The table below lists the density, birefringence, electronic permittivity and maximum zone-centre phonon frequency without LO shift of 11 crystals of space group P-3m1 that contain oxygen, all calculated with r2SCAN in the unnamed code.

```
crystal	density (g/cm³)	birefringence, extraordinary less ordinary index	electronic relative permittivity	max. phonon at Γ, no LO shift (cm⁻¹)
Y2CN2O2	4.26	0.28	3.80	2136
ScInW2O8	5.04	-0.08	3.42	1013
K3NaSe2O8	3.20	0.02	2.43	929
Ba3CaNb2O9	5.87	-0.04	4.41	818
Ba3MgNb2O9	6.18	-0.03	4.49	786
Ba3Nb2ZnO9	6.50	-0.03	4.72	785
Ca2MgO3	3.44	0.00	3.45	571
LaYO3	6.11	-0.03	4.32	551
Ca2CdO3	4.94	-0.03	3.99	506
Y2O3	5.54	-0.05	4.11	503
La2O3	6.58	-0.03	4.45	441
```

Crystals with a higher electronic permittivity mostly have a higher density as well. A case that runs against it is Y2CN2O2, whose electronic permittivity of 3.80 exceeds the 3.42 of ScInW2O8, while its density of 4.26 g/cm³ is lower than the value for ScInW2O8, 5.04 g/cm³.